### Outward shift of the neighbours and maximum shift of a host atom of point defects in crystals that contain zinc

Calculated outward shift of the neighbours and maximum shift of a host atom of 10 point defects in crystals that contain zinc (Stillinger-Weber, LAMMPS).

| crystal | crystal structure | defect | mean outward shift of neighbours (Å) | max. shift of a host atom (Å) |
|---|---|---|---|---|
| Zn2SeS | C222 | Zn vacancy, +0.75% biaxial strain in the (110) plane, cell of 31 atoms | -0.09 | 0.307 |
| Zn3TeSeS | P3m1 | S-on-Se antisite, cell of 24 atoms | -0.07 | 0.093 |
| Zn2HgTe2Se | P3m1 | Hg-on-Te antisite (next to 4 Zn), cell of 24 atoms | -0.04 | 0.053 |
| Zn3Te2Se | P3m1 | Zn vacancy (site 4 of 6), cell of 35 atoms | -0.39 | 0.425 |
| Zn2Cd4Se3S3 | P3m1 | Cd vacancy (site 3 of 4), cell of 35 atoms | -0.29 | 0.426 |
| Zn3CdHgS5 | R3m | Zn vacancy (site 2 of 3), cell of 29 atoms | -0.33 | 0.345 |
| Zn2CdHgS4 | P3m1 | Cd-on-Hg antisite, cell of 32 atoms | -0.01 | 0.043 |
| Zn4Te3Se | P-4m2 | Zn vacancy (next to 4 Te), cell of 31 atoms | -0.38 | 0.390 |
| Zn4Cd3HgSe8 | R3m | Zn vacancy (site 2 of 2), cell of 31 atoms | -0.24 | 0.683 |
| Zn4CdS5 | R3m | Cd-on-Zn antisite (site 1 of 4), cell of 30 atoms | 0.13 | 0.147 |

Of all entries, the Zn vacancy in Zn4Cd3HgSe8 has the largest maximum shift of a host atom and the Cd-on-Hg antisite in Zn2CdHgS4 the smallest maximum shift of a host atom, at 0.683 Å and 0.043 Å. On the whole, the outward shift of the neighbours is smaller where the maximum shift of a host atom is larger. The Zn vacancy in Zn4Cd3HgSe8 is an exception: its maximum shift of a host atom is larger than that of the Zn vacancy in Zn4Te3Se (0.683 Å against 0.390 Å), yet its outward shift of the neighbours is larger (-0.24 Å against -0.38 Å).